**The maximum gap near the Fermi level and distance to the site's neighbours of point defects in crystals that contain selenium**

This table brings together 21 point defects in crystals that contain selenium and reports their maximum gap near the Fermi level and distance to the site's neighbours, which we compute with r2SCAN in VASP.

| crystal | crystal structure | defect | max. gap near the Fermi level (eV) | mean distance to neighbours (Å) |
|---|---|---|---|---|
| Cu2ZnSnSe4 | I-4 | Ru-doped, cell of 32 atoms | 0.38 | 2.3857 |
| Ge2Se3S | C2 | 16.7% As | 0.60 | 2.4364 |
| Ga2Se3 | Cc | 25% Ge | 0.78 | 2.5290 |
| ReSeS | F-43m | Br-doped, cell of 24 atoms | 0.34 | 2.5417 |
| Bi2SeO2 | I4/mmm | Au-doped, cell of 25 atoms | 0.88 | 2.5494 |
| ZnCdSe2 | P3m1 | Ga-doped, cell of 32 atoms | 0.85 | 2.5764 |
| Zn2TeSe | P-4m2 | Sb-doped, cell of 32 atoms | 1.21 | 2.5831 |
| Cd2HgSeS2 | P3m1 | In-doped, cell of 24 atoms | 0.59 | 2.5883 |
| Cd2SeS | R3m | As-doped, +0.5% biaxial strain in the (0001) plane, cell of 28 atoms | 1.09 | 2.5904 |
| Cd3Te2Se | P31m | 25% As | 0.78 | 2.5978 |
| VSe | Cmcm | Mo-doped, cell of 32 atoms | 0.34 | 2.6471 |
| ZrSe2 | P2_1/c | 25% Nb | 0.20 | 2.6971 |
| In2CdSe4 | P-42m | Cl-doped, cell of 28 atoms | 1.23 | 2.7194 |
| LiYSe2 | R-3m | 14.3% Zr | 1.75 | 2.7484 |
| ZnCdTeSe | Pmm2 | 25% In | 0.47 | 2.8129 |
| Pb2SeS | R-3m | 14.3% P, +1.5% biaxial strain in the (0001) plane | 0.47 | 2.9167 |
| Pb5SeS4 | Immm | 25% P | 0.25 | 2.9255 |
| Sb4Te3Se3 | – | Ge-doped, sheet, cell of 20 atoms | 0.75 | 2.9274 |
| Sb4Te5Se | Cm | 12.5% Si | 0.45 | 2.9828 |
| GeSnBi4Se8 | – | 25% Pb, sheet | 0.63 | 3.0906 |
| BiSb3Te2Se4 | – | Br-doped, sheet, cell of 20 atoms | 0.64 | 3.2397 |

At the top of the range in maximum gap near the Fermi level stands LiYSe2 with 14.3% Zr with 1.75 eV. At the bottom stands ZrSe2 with 25% Nb with 0.20 eV. Across the table, the maximum gap near the Fermi level and the distance to the site's neighbours appear unrelated.